### Lattice parameter b and volume per atom of crystals of space group C222 that contain oxygen: calculated values

For 11 crystals of space group C222 that contain oxygen, the lattice parameter b and volume per atom were calculated with PBE+U, using VASP. The results are collected in the following table.

| crystal | b (Å) | volume per atom (Å³) |
|---|---|---|
| Zn3Cr8CoO16 | 8.487 | 10.86 |
| MnZn3Cr8O16 | 8.518 | 10.98 |
| Zn3Cr4Fe5O16 | 8.559 | 11.05 |
| Mn3ZnCr8O16 | 8.579 | 11.21 |
| Ti2GeO6 | 9.902 | 20.14 |
| NaCoGe2O6 | 10.072 | 16.47 |
| Hf2GeO6 | 10.183 | 22.41 |
| Zr2GeO6 | 10.234 | 22.93 |
| NdGd3V4O16 | 10.379 | 14.47 |
| FeHgGe2O6 | 10.684 | 17.39 |
| BaV2O6 | 12.954 | 16.60 |

- The values of the lattice parameter b spanned the range between Zn3Cr8CoO16, with 8.487 Å, and BaV2O6, with 12.954 Å.
- The lattice parameter b and the volume per atom went largely together: a larger lattice parameter b usually came with a larger volume per atom.
- An exception was found in NdGd3V4O16 and Ti2GeO6. Although the lattice parameter b was larger for NdGd3V4O16 (10.379 Å) than for Ti2GeO6 (9.902 Å), the volume per atom of NdGd3V4O16 was smaller: 14.47 Å³ against 20.14 Å³.